We calculated the Fermi velocities of 9 crystals of the CsCl type with LDA+SOC, using FLEUR MaX-R8.1. The results are shown in the table below. Before these calculations, the crystal structures had been relaxed with PBEsol. Unlike the other columns, the mean atomic mass needs no calculation of this kind. We can work it out from the formula alone.

| crystal | mean atomic mass (u) | mean Fermi velocity (×10⁵ m/s) |
|---|---|---|
| ZrCu | 77.4 | 3.01 |
| LiAg | 57.4 | 10.11 |
| ScAg | 76.4 | 4.19 |
| LuZn | 120.2 | 3.68 |
| LuHg | 187.8 | 4.50 |
| LuMg | 99.6 | 3.45 |
| ZrRu | 96.1 | 6.26 |
| LuCd | 143.7 | 4.20 |
| ZnAg | 86.6 | 14.63 |

In this table, the Fermi velocity and the mean atomic mass do not seem to be related in any clear way. Consider the series LuZn 3.68 ×10⁵ m/s, LuCd 4.20 ×10⁵ m/s, LuHg 4.50 ×10⁵ m/s. Only one element changes here, each time to the next one down the same group, and the Fermi velocity goes up at each step.